Listed here are mean nearest-neighbour distance and formation energy for 16 crystals of space group R3m that contain arsenic. They were obtained from calculations with UPET 0.3.1 at the PET-MAD-S 1.6+D3(BJ) level. Unlike the other columns, the mean atomic mass is obtained from the formula and not computed.

```json
[
  {"crystal": "LiAsNF", "mean atomic mass (u)": 28.72, "mean nearest-neighbour distance (Å)": 1.866, "formation energy (eV/atom)": -1.25},
  {"crystal": "Al3GaAsP3", "mean atomic mass (u)": 39.81, "mean nearest-neighbour distance (Å)": 2.366, "formation energy (eV/atom)": -0.63},
  {"crystal": "Ga2AsP", "mean atomic mass (u)": 61.34, "mean nearest-neighbour distance (Å)": 2.374, "formation energy (eV/atom)": -0.47},
  {"crystal": "Al8As5P3", "mean atomic mass (u)": 42.71, "mean nearest-neighbour distance (Å)": 2.400, "formation energy (eV/atom)": -0.64},
  {"crystal": "AlGa3As3P", "mean atomic mass (u)": 61.49, "mean nearest-neighbour distance (Å)": 2.405, "formation energy (eV/atom)": -0.49},
  {"crystal": "Al3GaAs3P", "mean atomic mass (u)": 50.80, "mean nearest-neighbour distance (Å)": 2.413, "formation energy (eV/atom)": -0.58},
  {"crystal": "Al5SbAs3P", "mean atomic mass (u)": 51.24, "mean nearest-neighbour distance (Å)": 2.444, "formation energy (eV/atom)": -0.51},
  {"crystal": "Ga6InAs7", "mean atomic mass (u)": 75.54, "mean nearest-neighbour distance (Å)": 2.451, "formation energy (eV/atom)": -0.42},
  {"crystal": "ZnInAsSe", "mean atomic mass (u)": 83.52, "mean nearest-neighbour distance (Å)": 2.482, "formation energy (eV/atom)": -0.56},
  {"crystal": "AlGaSbAs", "mean atomic mass (u)": 73.35, "mean nearest-neighbour distance (Å)": 2.500, "formation energy (eV/atom)": -0.36},
  {"crystal": "In6BAs7", "mean atomic mass (u)": 87.44, "mean nearest-neighbour distance (Å)": 2.507, "formation energy (eV/atom)": -0.17},
  {"crystal": "ZnCdAsI", "mean atomic mass (u)": 94.90, "mean nearest-neighbour distance (Å)": 2.517, "formation energy (eV/atom)": -0.37},
  {"crystal": "In5AsP4", "mean atomic mass (u)": 77.29, "mean nearest-neighbour distance (Å)": 2.550, "formation energy (eV/atom)": -0.36},
  {"crystal": "In8As5P3", "mean atomic mass (u)": 86.63, "mean nearest-neighbour distance (Å)": 2.583, "formation energy (eV/atom)": -0.36},
  {"crystal": "GaIn6As7", "mean atomic mass (u)": 91.65, "mean nearest-neighbour distance (Å)": 2.586, "formation energy (eV/atom)": -0.36},
  {"crystal": "SbAsTe2Se", "mean atomic mass (u)": 106.17, "mean nearest-neighbour distance (Å)": 2.880, "formation energy (eV/atom)": -0.13}
]
```

There is a tendency for the mean atomic mass to be higher in crystals whose mean nearest-neighbour distance is larger, with some exceptions. The tendency does not hold for Al3GaAs3P compared with Ga2AsP. With a larger mean nearest-neighbour distance (2.413 Å, against 2.374 Å for Ga2AsP), Al3GaAs3P has a lower mean atomic mass, 50.80 u against 61.34 u.

Al5SbAs3P (mean nearest-neighbour distance 2.444 Å) and ZnInAsSe (mean nearest-neighbour distance 2.482 Å) are nearly matched in mean nearest-neighbour distance. Their mean atomic masses, 51.24 u and 83.52 u, are not. SbAsTe2Se has the largest mean nearest-neighbour distance in this set (2.880 Å). The smallest value is that of LiAsNF (1.866 Å).